The table below lists the defect formation energy and maximum shift of a host atom of 15 point defects in crystals that contain lead. All values were calculated with PBEsol in VASP.

```
crystal      crystal structure                                                                defect  defect formation energy (eV)  max. shift of a host atom (Å)
TiSnPb2O6                  R3m                            Pb vacancy (site 2 of 2), cell of 29 atoms                          4.83                           0.20
ZnPd6Pb                 P4/mmm                     Zn-on-Pd antisite (site 2 of 2), cell of 32 atoms                         -0.80                           0.08
Al2SnPbO6                   R3                                   Al-on-Pb antisite, cell of 40 atoms                         -2.36                           0.50
SnPb4TeSe4                 R3m                     Sn-on-Se antisite (site 4 of 4), cell of 30 atoms                          2.12                           0.06
Li8PbO6                    R-3                            Li vacancy (3-fold site), cell of 29 atoms                          4.23                           0.20
SnPb4Te3Se2                R3m                                     He interstitial, cell of 31 atoms                          0.80                           0.09
SnPb3Se4                 Pm-3m                                          Pb vacancy, cell of 31 atoms                          2.04                           0.08
Mg2SnPb3S6                P3m1                                      S interstitial, cell of 37 atoms                          1.12                           1.03
Nb3Pb                    Pm-3n                                          Pb vacancy, cell of 31 atoms                          3.66                           0.09
CdPbTe2                   R-3m                                   Cd-on-Pb antisite, cell of 28 atoms                          0.16                           0.12
CdPbTeSe                   R3m  Pb vacancy, +3% biaxial strain in the (0001) plane, cell of 27 atoms                          1.73                           0.22
CdPbSeS                    R3m                                    S-on-Pb antisite, cell of 28 atoms                          2.05                           0.46
BaSn2PbO6                 Amm2                                   Pb-on-Sn antisite, cell of 30 atoms                          2.85                           0.30
Na2CdPb                  F-43m                                          Pb vacancy, cell of 31 atoms                          1.07                           0.53
CdPbSe2                   R-3m                                          Pb vacancy, cell of 27 atoms                          1.80                           0.10
```

At the upper end of the maximum shift of a host atom values is the S interstitial in Mg2SnPb3S6, with 1.03 Å. At the lower end is the Sn-on-Se antisite in SnPb4TeSe4, with 0.06 Å. The maximum shift of a host atom does not follow the defect formation energy in any clear way across this set. The defects are neutral, and their energies are given for atoms exchanged with the pure elements.